### Calculated effective hole mass, effective electron mass and volume per atom of crystals that contain selenium

Calculations with PBE+D3(BJ) in GPAW provided the effective hole mass, effective electron mass and volume per atom for the 11 crystals that contain selenium in the following table.

```
crystal,hole mass (mₑ),electron mass (mₑ),volume per atom (Å³)
HfSeS (P3m1),0.290,0.5,22.852
Mg4TeSe2S (I-42m),0.629,0.2,26.420
InSe (P6_3/mmc),0.129,0.1,29.233
W3MoSe2S6 (Cm),0.691,0.6,17.969
Sn4Se5S3 (Pm),0.726,0.3,24.378
WMo2SeS5 (P3m1),0.773,0.6,17.619
GaSe (P6_3/mmc),0.216,0.1,24.647
Al4SeS3 (P-6m2),0.567,0.5,22.163
GaIn3Se4 (P3m1),0.130,0.1,28.018
Mo2Se3S (P-6m2),1.100,0.7,19.055
WSe3 (P4/ncc),0.571,0.3,27.767
```

On the whole, the volume per atom runs against the effective electron mass, with a larger effective electron mass usually accompanied by a smaller volume per atom. For WSe3 and GaSe, the tendency is reversed. Although WSe3 has the larger effective electron mass (0.3 mₑ against 0.1 mₑ), its volume per atom of 27.767 Å³ is larger than that of GaSe, 24.647 Å³. A mean volume per atom of 18.214 Å³ holds for the 3 crystals that contain molybdenum, against 25.685 Å³ for all others.